### Table of maximum gap near the Fermi level, substitution energy and distance to the site's neighbours for cadmium-doped crystals

Each row gives one of 10 cadmium-doped crystals, with the maximum gap near the Fermi level, substitution energy and distance to the site's neighbours calculated with PBEsol in VASP 6.6.1.

| crystal | crystal structure | defect | max. gap near the Fermi level (eV) | substitution energy (eV) | mean distance to neighbours (Å) |
|---|---|---|---|---|---|
| Al2AsP | Cm | Cd-doped, −3.6% biaxial strain in the (11-20) plane, cell of 36 atoms | 0.592 | 1.787 | 2.51 |
| Cu2HgBr4 | I-42m | Cd-doped, cell of 35 atoms | 0.658 | −1.006 | 2.62 |
| AlIn3As3P | P3m1 | Cd-doped, cell of 32 atoms | 0.297 | 0.726 | 2.56 |
| Al3In2AsP4 | Imm2 | Cd-doped, cell of 30 atoms | 1.250 | 1.022 | 2.54 |
| AlGaCu2O4 | P-3m1 | Cd-doped, cell of 32 atoms | 1.289 | 3.958 | 2.17 |
| YScGaN3 | P3m1 | Cd-doped, cell of 24 atoms | 0.810 | 2.417 | 2.33 |
| Ga2InP3 | P3m1 | Cd-doped, cell of 24 atoms | 0.870 | 1.326 | 2.51 |
| Al2GaInSb4 | Amm2 | Cd-doped, cell of 32 atoms | 0.324 | 0.464 | 2.79 |
| MgZnSe2 | P3m1 | Cd-doped, cell of 36 atoms | 1.539 | 0.123 | 2.64 |
| AlB2N3 | I-4m2 | Cd-doped, cell of 30 atoms | 2.811 | 6.387 | 2.05 |

Where the distance to the site's neighbours is larger, the substitution energy is usually lower. One exception is Cd-doped Al2GaInSb4. It has a larger distance to the site's neighbours than Cd-doped Cu2HgBr4, 2.79 Å against 2.62 Å, but a higher substitution energy, 0.464 eV against −1.006 eV. Cd-doped AlB2N3 has the highest substitution energy in the table (6.387 eV). The lowest belongs to Cd-doped Cu2HgBr4 (−1.006 eV).

Each defect is neutral, and its energy is for atoms exchanged with the pure elements.